What follows is a table of 19 crystals that contain titanium, each given with its mean nearest-neighbour distance and minimum optical phonon frequency. None of these figures was measured: they come from calculations with MACE-MPA-0, carried out in MACE.

```
crystal	mean nearest-neighbour distance (Å)	min. optical phonon at Γ (cm⁻¹)
LiTiO3 (P4mm)	1.92	175
HfTiB4 (P6/mmm)	2.01	202
Ca2TiSnO6 (Amm2)	2.01	-35
TiMoCN (P4mm)	2.07	92
CaTiO3 (cubic perovskite)	2.11	-129
SrTi2SnO6 (I-42m)	2.11	-155
ZrTi4N5 (Immm)	2.13	135
SrTi2PbO6 (Fm-3m)	2.14	-151
TiPbSeO2 (P4/mmm)	2.29	-359
TiNiSi4 (P4/mmm)	2.40	184
Ti4CdP4S (I4/mmm)	2.43	59
TiAlCo4 (F-43m)	2.47	47
TiPdSi2 (Pmn2_1)	2.53	85
Ti3PdSi2Ge2 (Pm)	2.55	70
TiNbSe4 (Pmn2_1)	2.55	60
Zr2TiTaSi8 (P2)	2.58	102
HfTiSe4 (Pc)	2.60	52
Hf3TiGe4 (Cmmm)	2.65	67
Ti5Ir3 (P4/mmm)	2.69	62
```

The spread in mean nearest-neighbour distance is bounded by LiTiO3, at 1.92 Å, and Ti5Ir3, at 2.69 Å. No consistent connection between mean nearest-neighbour distance and minimum optical phonon frequency can be read from these values. Similar mean nearest-neighbour distances of 2.11 Å and 2.13 Å conceal a clear difference in minimum optical phonon frequency between SrTi2SnO6 and ZrTi4N5: −155 cm⁻¹ compared with 135 cm⁻¹.

Where the table lists a negative phonon frequency, the value is in fact imaginary. The structure in this form is therefore not stable.